Below we give the effective hole mass and band gap for 9 crystals that contain indium, as calculated with TASK in VASP 6.6.1. We relax all crystal structures with r2SCAN before these calculations. Unlike the other columns, the mean atomic mass is not a calculated result. It follows from the formula alone.

```
crystal      structure  hole mass (mₑ)  band gap (eV)  mean atomic mass (u)
MgInAsSe           R3m            0.23            1.7                 73.25
AlGa4In3As8         Pm            0.18            0.8                 78.11
MgGaInO4          Imma            1.42            4.2                 38.98
MnInAsSe           R3m            0.18            1.1                 80.91
In6AsN5           P31m            0.13            0.3                 69.49
GaIn2As2P        I-4m2            0.15            1.1                 80.03
InPO4         I4_1/amd            6.71            5.1                 34.96
Ga3InS6             P1            1.14            3.1                 51.63
Sc2AlIn2N5         R3m            0.57            1.8                 41.66
```

Of all entries, InPO4 shows the largest effective hole mass, at 6.71 mₑ, while In6AsN5 shows the smallest effective hole mass, at 0.13 mₑ. A larger band gap mostly goes with a larger effective hole mass in this set. The trend does not hold for GaIn2As2P and AlGa4In3As8. Although the band gap of GaIn2As2P is larger (1.1 eV against 0.8 eV), its effective hole mass is smaller (0.15 mₑ against 0.18 mₑ).